### Table of mean nearest-neighbour distance, density, Fermi velocity and density of states near the Fermi level for crystals that contain niobium

For 7 crystals that contain niobium, I calculated the mean nearest-neighbour distance, density, Fermi velocity and density of states near the Fermi level with revPBE as implemented in VASP 6.6.1. The results are collected in the following table.

| crystal | structure | mean nearest-neighbour distance (Å) | density (g/cm³) | mean Fermi velocity (×10⁵ m/s) | DOS within 0.2 eV of the Fermi level (states/eV per atom) |
|---|---|---|---|---|---|
| ZrNbN2 | P4/mmm | 2.26 | 7.61 | 8.3 | 0.45 |
| Nb2SiC | R-3m | 2.35 | 6.44 | 4.4 | 0.71 |
| NbRu | P4/mmm | 2.77 | 9.91 | 4.4 | 1.24 |
| NbGe2 | I4/mmm | 2.80 | 7.87 | 6.8 | 0.32 |
| NbW | CsCl type | 2.81 | 13.38 | 7.7 | 0.63 |
| NbRh | P4/mmm | 2.82 | 10.05 | 5.8 | 0.86 |
| NbIr | P4/mmm | 2.83 | 14.49 | 6.0 | 0.85 |

The density ranges from 6.44 g/cm³ for Nb2SiC to 14.49 g/cm³ for NbIr. Crystals with a higher density tend to have a larger mean nearest-neighbour distance as well, although the trend is not without exceptions. The tendency does not hold for ZrNbN2 and Nb2SiC. The density of ZrNbN2 is higher (7.61 g/cm³, against 6.44 g/cm³ for Nb2SiC). Its mean nearest-neighbour distance is smaller (2.26 Å, against 2.35 Å).